The following table contains calculated values of the distance to the site's neighbours and change in volume per atom for 8 point defects in crystals that contain magnesium. The calculations were carried out in the unnamed code with r2SCAN+D4.

| crystal | crystal structure | defect | mean distance to neighbours (Å) | change in volume (%) |
|---|---|---|---|---|
| Mg2SiO4 | P-3m1 | F-doped, cell of 42 atoms | 1.914 | 1.8 |
| Mg2ZnO3 | P-3m1 | Li-doped, cell of 54 atoms | 2.153 | -0.6 |
| Mg2BiAsO6 | Cmcm | Cl-doped, cell of 40 atoms | 2.596 | 3.5 |
| MgZnCd2S4 | Pm | 6.25% Cl | 2.664 | 1.7 |
| Mg2Zn3S5 | R3m | In-doped, cell of 40 atoms | 2.600 | 1.4 |
| MgZn4Te2Se3 | Cm | 11.1% As | 2.393 | -0.2 |
| Mg2Si | antifluorite | Sb-doped, cell of 48 atoms | 2.791 | 0.7 |
| MgSiP2 | I-42d | Sb-doped, cell of 64 atoms | 2.534 | 1.2 |

- The values of the distance to the site's neighbours and of the change in volume per atom show no evident relation to each other in this table.
- A similar distance to the site's neighbours does not imply a similar change in volume per atom: Cl-doped Mg2BiAsO6 and In-doped Mg2Zn3S5, at 2.596 Å and 2.600 Å, have a change in volume per atom of 3.5 % and 1.4 % respectively.
- The largest change in volume per atom in the table is found for Cl-doped Mg2BiAsO6 (3.5 %), the smallest for Li-doped Mg2ZnO3 (-0.6 %).